### Calculated density of states near the Fermi level, Fermi velocity and formation energy of crystals that contain titanium

The table below lists the density of states near the Fermi level, Fermi velocity and formation energy of 14 crystals that contain titanium, as calculated with PBEsol in Quantum ESPRESSO 7.5.

```
crystal  structure  DOS within 0.2 eV of the Fermi level (states/eV per atom)  mean Fermi velocity (×10⁵ m/s)  formation energy (eV/atom)
TiWN2        P-3m1                                                        0.2                           4.075                     -1.1418
TiNbC2       P-6m2                                                        0.3                           5.893                     -0.5640
HfTiGe2       Cmmm                                                        0.5                           3.831                     -0.5314
LiTiS2       P-3m1                                                        0.5                           3.905                     -1.5319
TiWN2         R-3m                                                        0.5                           6.104                     -1.0285
TiNi2Sb    Heusler                                                        0.6                           3.927                     -0.3925
Li2TiAl    Heusler                                                        0.6                           3.418                      0.0839
TiPd2       I4/mmm                                                        0.7                           3.386                     -0.6454
Ti2RhRu     P4/mmm                                                        0.8                           3.877                     -0.7448
Ti2HgSn       Pmmm                                                        0.8                           2.925                     -0.2597
TiVCN         P3m1                                                        0.8                           2.147                     -0.8156
MgTi     CsCl type                                                        0.8                           2.164                      0.2899
TiZn2Ni     P4/mmm                                                        0.9                           3.339                     -0.2164
TiSb     NiAs type                                                        0.9                           2.522                     -0.5121
```

The Fermi velocity ranged from 2.147 ×10⁵ m/s for TiVCN to 6.104 ×10⁵ m/s for TiWN2 (R-3m). Crystals with a higher density of states near the Fermi level tended to have a lower Fermi velocity. This tendency did not hold for TiZn2Ni and TiVCN. Although TiZn2Ni had the higher density of states near the Fermi level (0.9 states/eV per atom against 0.8 states/eV per atom), its Fermi velocity of 3.339 ×10⁵ m/s was higher than the 2.147 ×10⁵ m/s of TiVCN.